The table lists maximum zone-centre phonon frequency without LO shift and mean nearest-neighbour distance for 18 crystals that contain lead, calculated with SevenNet-l3i5 in SevenNet 0.13.0.

```json
[
  {"crystal": "SiPb3O (Pm-3m)", "max. phonon at Γ, no LO shift (cm⁻¹)": 74.3, "mean nearest-neighbour distance (Å)": 2.7424},
  {"crystal": "Pb2SeS (Pmmn)", "max. phonon at Γ, no LO shift (cm⁻¹)": 170.5, "mean nearest-neighbour distance (Å)": 3.0197},
  {"crystal": "RhPb (P6/mmm)", "max. phonon at Γ, no LO shift (cm⁻¹)": 193.4, "mean nearest-neighbour distance (Å)": 2.8202},
  {"crystal": "Ge3Pb (P3m1)", "max. phonon at Γ, no LO shift (cm⁻¹)": 215.9, "mean nearest-neighbour distance (Å)": 2.5790},
  {"crystal": "Zn2Pb2Se3S (Pm)", "max. phonon at Γ, no LO shift (cm⁻¹)": 267.9, "mean nearest-neighbour distance (Å)": 2.5497},
  {"crystal": "SiSn2Pb (R3m)", "max. phonon at Γ, no LO shift (cm⁻¹)": 296.2, "mean nearest-neighbour distance (Å)": 2.7075},
  {"crystal": "BaZr2PbO6 (Cm)", "max. phonon at Γ, no LO shift (cm⁻¹)": 680.4, "mean nearest-neighbour distance (Å)": 2.1852},
  {"crystal": "ZrHf2Pb3O9 (Pmm2)", "max. phonon at Γ, no LO shift (cm⁻¹)": 690.9, "mean nearest-neighbour distance (Å)": 2.1514},
  {"crystal": "Hf2Pb2N3F3 (Pmmm)", "max. phonon at Γ, no LO shift (cm⁻¹)": 700.4, "mean nearest-neighbour distance (Å)": 2.2610},
  {"crystal": "BaZr2PbO6 (P4/mmm)", "max. phonon at Γ, no LO shift (cm⁻¹)": 704.6, "mean nearest-neighbour distance (Å)": 2.2863},
  {"crystal": "ZrSn2Pb3O9 (P4/mmm)", "max. phonon at Γ, no LO shift (cm⁻¹)": 706.2, "mean nearest-neighbour distance (Å)": 2.2356},
  {"crystal": "Ba2HfPbO6 (I4/m)", "max. phonon at Γ, no LO shift (cm⁻¹)": 712.5, "mean nearest-neighbour distance (Å)": 2.2532},
  {"crystal": "CaPb2TeO6 (Fm-3m)", "max. phonon at Γ, no LO shift (cm⁻¹)": 737.7, "mean nearest-neighbour distance (Å)": 2.1768},
  {"crystal": "SrPb2TeO6 (Fm-3m)", "max. phonon at Γ, no LO shift (cm⁻¹)": 746.8, "mean nearest-neighbour distance (Å)": 2.2026},
  {"crystal": "LaNbPb2O6 (Fm-3m)", "max. phonon at Γ, no LO shift (cm⁻¹)": 776.0, "mean nearest-neighbour distance (Å)": 2.2562},
  {"crystal": "LaNbPb2O6 (Pmm2)", "max. phonon at Γ, no LO shift (cm⁻¹)": 831.9, "mean nearest-neighbour distance (Å)": 2.1032},
  {"crystal": "ZrTi2Pb3O9 (P4mm)", "max. phonon at Γ, no LO shift (cm⁻¹)": 895.4, "mean nearest-neighbour distance (Å)": 2.0421},
  {"crystal": "SiPbO4 (F-43m)", "max. phonon at Γ, no LO shift (cm⁻¹)": 977.9, "mean nearest-neighbour distance (Å)": 1.6902}
]
```

Crystals with a larger mean nearest-neighbour distance tend to have a lower maximum zone-centre phonon frequency without LO shift, though not in every case. The tendency does not hold for LaNbPb2O6 (Fm-3m) and ZrHf2Pb3O9. Although the mean nearest-neighbour distance of LaNbPb2O6 (Fm-3m) is larger (2.2562 Å compared with 2.1514 Å), its maximum zone-centre phonon frequency without LO shift of 776.0 cm⁻¹ is higher than the 690.9 cm⁻¹ of ZrHf2Pb3O9. The 12 crystals that contain oxygen have a mean maximum zone-centre phonon frequency without LO shift of 711.2 cm⁻¹, compared with 307.4 cm⁻¹ for the others. The highest maximum zone-centre phonon frequency without LO shift in the table belongs to SiPbO4 (977.9 cm⁻¹), the lowest to SiPb3O (74.3 cm⁻¹).